Results for crystals that contain lead: transverse speed of sound, elastic constant C12, mean nearest-neighbour distance and elastic constant C44

This table contains 8 crystals that contain lead. Their transverse speed of sound, elastic constant C12, mean nearest-neighbour distance and elastic constant C44 were not taken from experiment but calculated with MACE-MPA-0 in MACE 0.3.16.

```
crystal                    transverse speed of sound (km/s)  C12 (GPa)  mean nearest-neighbour distance (Å)  C44 (GPa)
PbZrO3 (cubic perovskite)                              3.09      92.46                                2.278         59
ZnCdGePbO6 (R3)                                        2.28     135.22                                2.011         23
Ba4PbO5 (I4/m)                                         2.28      45.97                                2.731         31
HfTiPb2O6 (Fm-3m)                                      2.15     112.88                                2.170         24
MgPbSe2 (R-3m)                                         2.05      34.42                                2.879         34
LiRePb2O6 (Fm-3m)                                      1.67      68.76                                2.112         36
Ge5Sn2Pb3 (I-4m2)                                      1.44      19.66                                2.704         18
YPb3 (Cu3Au type)                                      1.11      43.27                                3.454         18
```

For most crystals in the table, a higher elastic constant C12 is accompanied by a smaller mean nearest-neighbour distance. One deviation is found for YPb3 and Ge5Sn2Pb3. The elastic constant C12 is 43.27 GPa for YPb3 and 19.66 GPa for Ge5Sn2Pb3, while the mean nearest-neighbour distance is 3.454 Å and 2.704 Å, so the mean nearest-neighbour distance of YPb3 is larger despite its higher elastic constant C12. At the upper end of the range of mean nearest-neighbour distance lies YPb3 with 3.454 Å. At the lower end lies ZnCdGePbO6 with 2.011 Å.